For 15 films with (11-20) faces we have calculated the minimum direct gap and ionisation energy with LDA, using SIESTA, and the results are collected in the following table. All crystal structures had first been relaxed with PBE, and the calculations were then carried out on those structures.

<table>
<tr><th>crystal</th><th>crystal structure</th><th>film</th><th>minimum direct gap (eV)</th><th>ionisation energy (eV)</th></tr>
<tr><td>Al2InN3(11-20)</td><td>P3m1</td><td>4.9 Å</td><td>0.791</td><td>5.198</td></tr>
<tr><td>GaIn2As3(11-20)</td><td>P3m1</td><td>8.5 Å</td><td>0.866</td><td>5.107</td></tr>
<tr><td>AlBN2(11-20)</td><td>R3m</td><td>4.3 Å</td><td>0.879</td><td>5.058</td></tr>
<tr><td>GaInBAs3(11-20)</td><td>P3m1</td><td>7.9 Å</td><td>0.987</td><td>4.991</td></tr>
<tr><td>InAs(11-20)</td><td>wurtzite</td><td>8.7 Å</td><td>1.013</td><td>5.272</td></tr>
<tr><td>In5AsP4(11-20)</td><td>R3m</td><td>8.5 Å</td><td>1.121</td><td>5.293</td></tr>
<tr><td>Pb2SeS(11-20)</td><td>R-3m</td><td>8.6 Å</td><td>1.252</td><td>4.822</td></tr>
<tr><td>Al3GaSb3As(11-20)</td><td>R3m</td><td>4.3 Å</td><td>1.540</td><td>5.240</td></tr>
<tr><td>MgGaInO4(11-20)</td><td>R3m</td><td>8.5 Å</td><td>1.549</td><td>6.203</td></tr>
<tr><td>MgZnO2(11-20)</td><td>P3m1</td><td>9.9 Å</td><td>2.092</td><td>5.968</td></tr>
<tr><td>SiGeSn2(11-20)</td><td>P3m1</td><td>4.3 Å, H-capped</td><td>2.539</td><td>5.397</td></tr>
<tr><td>MgO(11-20)</td><td>P6_3/mmc</td><td>7.0 Å</td><td>3.102</td><td>5.508</td></tr>
<tr><td>Mg3Se2S(11-20)</td><td>P3m1</td><td>4.2 Å</td><td>3.271</td><td>6.594</td></tr>
<tr><td>KCaCO3F(11-20)</td><td>P-6m2</td><td>12.9 Å</td><td>4.034</td><td>5.834</td></tr>
<tr><td>CaIF(11-20)</td><td>P6_3/mmc</td><td>5.5 Å</td><td>4.120</td><td>5.757</td></tr>
</table>

On the whole, crystals with a higher ionisation energy also tend to have a larger minimum direct gap, although the trend is not without exceptions. The tendency does not hold for Al2InN3(11-20) and Pb2SeS(11-20). With a higher ionisation energy (5.198 eV against 4.822 eV), Al2InN3(11-20) still has a smaller minimum direct gap (0.791 eV against 1.252 eV). Averaging over the 4 crystals that contain magnesium, we obtain an ionisation energy of 6.068 eV, whereas the rest of the table gives 5.270 eV.